We report here the substitution energy and maximum gap near the Fermi level of 15 point defects in crystals that contain oxygen, each calculated with PBEsol in Quantum ESPRESSO 7.5.

```
crystal,crystal structure,defect,substitution energy (eV),max. gap near the Fermi level (eV)
TaBO4,I4_1/amd,"Cd-doped, cell of 36 atoms",9.3,3.0
AlGa2InO6,R3,"Ge-doped, cell of 40 atoms",2.1,2.4
MgSiO3,R-3,"Li-doped, cell of 40 atoms",3.4,6.1
BaSrZrTiO6,F-43m,"Ta-doped, cell of 40 atoms",0.8,2.6
MgZnO2,P3m1,"Ga-doped, cell of 36 atoms",0.0,1.7
ZnAl2O4,spinel,"Ga-doped, cell of 28 atoms",1.7,3.4
MgH2O2,–,"Li-doped, sheet, cell of 35 atoms",4.3,3.2
GeSn3O8,Immm,"Bi-doped, cell of 24 atoms",2.9,0.3
HfTiO4,C2/m,"Ta-doped, cell of 36 atoms",2.2,2.8
MgZn4CdO6,Pmm2,"Ga-doped, cell of 24 atoms",-0.7,0.4
Hg6Si2O7,C2/m,"Ga-doped, cell of 30 atoms",4.8,1.2
Li4GeO4,Cmcm,"V-doped, cell of 36 atoms",-1.2,3.5
Y2O3,C2/m,"Ge-doped, cell of 45 atoms",9.8,1.9
Mg2Zn3O5,Cm,"Al-doped, cell of 30 atoms",-2.6,1.6
Ca6PtO8,Fm-3m,"S-doped, cell of 60 atoms",4.0,1.8
```

In the present data, maximum gap near the Fermi level and substitution energy vary largely independently of each other.

All defects considered are neutral. Their energies are given for atoms exchanged with the pure elements.